The table lists ionisation energy, minimum direct gap and electron affinity for 20 films with (11-20) faces, calculated with RPBE in GPAW. Structures: relaxed with PBEsol prior to the calculations reported here.

| crystal | crystal structure | film | ionisation energy (eV) | minimum direct gap (eV) | electron affinity (eV) |
|---|---|---|---|---|---|
| Ca2IN(11-20) | R-3m | 5.6 Å | 3.02 | 0.7 | 2.4 |
| TiSiC2(11-20) | P3m1 | 8.1 Å | 4.18 | 1.1 | 3.2 |
| Sc2Al5Ga3N10(11-20) | – | 8 Å, Sc at the surface | 4.24 | 2.3 | 1.9 |
| Sn2PbTe2Se(11-20) | P3m1 | 6.6 Å | 4.26 | 0.6 | 3.9 |
| AlN(11-20) | P6_3/mmc | 16.5 Å | 4.39 | 2.1 | 2.3 |
| B2SbAs(11-20) | R3m | 8.9 Å | 4.62 | 0.6 | 4.3 |
| In2SbP(11-20) | P3m1 | 8.7 Å | 4.72 | 1.2 | 3.5 |
| Al2Ga4BiSbP4(11-20) | – | 8 Å, Bi at the surface | 4.73 | 1.3 | 3.8 |
| GaBP2(11-20) | P3m1 | 7.0 Å | 4.99 | 1.3 | 4.0 |
| AlGa2AsP2(11-20) | P3m1 | 9.8 Å | 5.15 | 1.2 | 4.2 |
| Al5Ga3B2N10(11-20) | – | 8 Å, B at the surface | 5.17 | 2.3 | 2.9 |
| Zn4TeS3(11-20) | P3m1 | 9.8 Å | 5.20 | 1.9 | 3.3 |
| Zn3Te2Se(11-20) | P3m1 | 4.2 Å | 5.33 | 2.8 | 2.5 |
| MgCd2O3(11-20) | P3m1 | 5.1 Å | 5.33 | 1.3 | 4.1 |
| Hg2SeS(11-20) | P3m1 | 8.5 Å | 5.45 | 1.0 | 4.5 |
| GaAlP2(11-20) | R3m | 5.8 Å | 5.51 | 0.5 | 5.0 |
| ScAgS2(11-20) | R3m | 7.4 Å | 5.54 | 1.7 | 3.8 |
| ZnHgS2(11-20) | P3m1 | 7.9 Å | 5.83 | 1.7 | 4.1 |
| MgZnSe2(11-20) | R3m | 4.1 Å | 6.00 | 2.8 | 3.2 |
| LiTaO3(11-20) | R3c | 5.1 Å | 6.14 | 3.8 | 2.3 |

Sc2Al5Ga3N10(11-20) has the smallest electron affinity in the table, at 1.9 eV. The largest electron affinity, 5.0 eV, is found for GaAlP2(11-20). A larger electron affinity mostly goes with a smaller minimum direct gap in this set.

An exception is ZnHgS2(11-20): its electron affinity is larger than that of Ca2IN(11-20) (4.1 eV against 2.4 eV), but its minimum direct gap is larger (1.7 eV against 0.7 eV). Averaged over the 4 crystals that contain nitrogen, the electron affinity is 2.4 eV. Over the others it is 3.7 eV.